# Results for crystals of space group P-3m1: density, mean nearest-neighbour distance and density of states near the Fermi level

The table lists density, mean nearest-neighbour distance and density of states near the Fermi level for 7 crystals of space group P-3m1, calculated with PBE in Quantum ESPRESSO. Unlike the other columns, the mean atomic mass comes from the formula and was not calculated.

```
crystal    mean atomic mass (u)  density (g/cm³)  mean nearest-neighbour distance (Å)  DOS within 0.2 eV of the Fermi level (states/eV per atom)
SbAs2Te2S                  93.1            6.120                                2.884                                                      0.496
LaAl2Ga2                   66.5            4.772                                2.697                                                      0.499
WMoC2                      76.0           11.953                                2.209                                                      0.344
HfWN2                      97.6           14.701                                2.228                                                      0.219
In3Pt2                    146.9           11.716                                2.764                                                      0.250
Ni2Ru3                     84.1           10.111                                2.409                                                      1.260
Ti4Cr2CN                   40.2            5.188                                2.259                                                      0.615
```

- HfWN2 tops the table in density with 14.701 g/cm³, while LaAl2Ga2 comes last with 4.772 g/cm³.
- The density of states near the Fermi level and the density tend to move in opposite directions: a higher density of states near the Fermi level usually comes with a lower density.
- The tendency does not hold for Ni2Ru3 and LaAl2Ga2. The density of states near the Fermi level of Ni2Ru3 is higher, at 1.260 states/eV per atom against 0.499 states/eV per atom, but its density is higher: 10.111 g/cm³ against 4.772 g/cm³.